Calculated outward shift of the neighbours, defect formation energy and maximum shift of a host atom for point defects in crystals that contain gallium

Using the unnamed code with r2SCAN, we obtained the outward shift of the neighbours, defect formation energy and maximum shift of a host atom of 7 point defects in crystals that contain gallium, listed in the table below.

```
crystal    crystal structure                                               defect  mean outward shift of neighbours (Å)  defect formation energy (eV)  max. shift of a host atom (Å)
Al4GaSb5                Imm2                  Sb-on-Ga antisite, cell of 50 atoms                                  0.28                           2.0                           0.30
Sc2AlGaO6                 Cm  O vacancy (next to 2 Al and 1 Sc), cell of 29 atoms                                  0.16                           6.2                           0.50
GaNi7P2               I4/mmm          Ni vacancy (12-fold site), cell of 49 atoms                                 -0.01                           0.9                           0.03
GaBO3                   R-3c                   B-on-Ga antisite, cell of 40 atoms                                 -0.05                           1.8                           0.21
AlGa2InO6                 Cm  O vacancy (next to 2 Ga and 1 In), cell of 29 atoms                                 -0.10                           3.3                           0.53
Ga2SbAs                P-4m2                  Ga-on-Sb antisite, cell of 32 atoms                                 -0.14                           1.4                           0.17
Al4GaP5                 Imm2  P vacancy (next to 3 Al and 1 Ga), cell of 29 atoms                                 -0.19                           4.5                           0.31
```

Of all entries, the O vacancy in AlGa2InO6 has the largest maximum shift of a host atom, 0.53 Å, and the Ni vacancy in GaNi7P2 the smallest, 0.03 Å. Crystals with a larger maximum shift of a host atom mostly have a higher defect formation energy as well. An exception appears between the O vacancy in AlGa2InO6 (maximum shift of a host atom 0.53 Å, defect formation energy 3.3 eV) and the O vacancy in Sc2AlGaO6 (maximum shift of a host atom 0.50 Å, defect formation energy 6.2 eV). The maximum shift of a host atom is larger for the O vacancy in AlGa2InO6, but its defect formation energy is lower.